We use CP2K 2026.2 with PBEsol to calculate the formation energy and density of states near the Fermi level of 8 crystals that contain carbon. The table shows the results. Unlike the other columns, the mean atomic mass is not a calculated result but follows from the formula.

\begin{tabular}{lrrrr}
\hline
crystal & structure & formation energy (eV/atom) & DOS within 0.2 eV of the Fermi level (states/eV per atom) & mean atomic mass (u) \\
\hline
Al4WC5 & R-3m & 0.34 & 0.420 & 35.2 \\
TiNbC2 & P4/mmm & -0.82 & 0.313 & 41.2 \\
W2Si3C5 & P3m1 & 0.16 & 0.352 & 51.2 \\
Zr3MoC4 & C2/m & -0.72 & 0.340 & 52.2 \\
TiTaNb2C4 & I-4m2 & -0.77 & 0.323 & 57.8 \\
TaNb2VC4 & I-4m2 & -0.60 & 0.426 & 58.2 \\
TaMoCN & Pmm2 & -0.76 & 0.112 & 75.7 \\
Pb9C & I-4 & 0.46 & 0.582 & 187.7 \\
\hline
\end{tabular}

Crystals with a higher formation energy tend to have a higher density of states near the Fermi level as well. The trend breaks for Al4WC5 and TaNb2VC4. Although the formation energy of Al4WC5 is higher (0.34 eV/atom, compared with −0.60 eV/atom for TaNb2VC4), the density of states near the Fermi level of Al4WC5 is lower (0.420 states/eV per atom, compared with 0.426 states/eV per atom). The formation energy is almost the same for TiTaNb2C4 (−0.77 eV/atom) and TaMoCN (−0.76 eV/atom). Their densities of states near the Fermi level, 0.323 states/eV per atom and 0.112 states/eV per atom, are clearly different.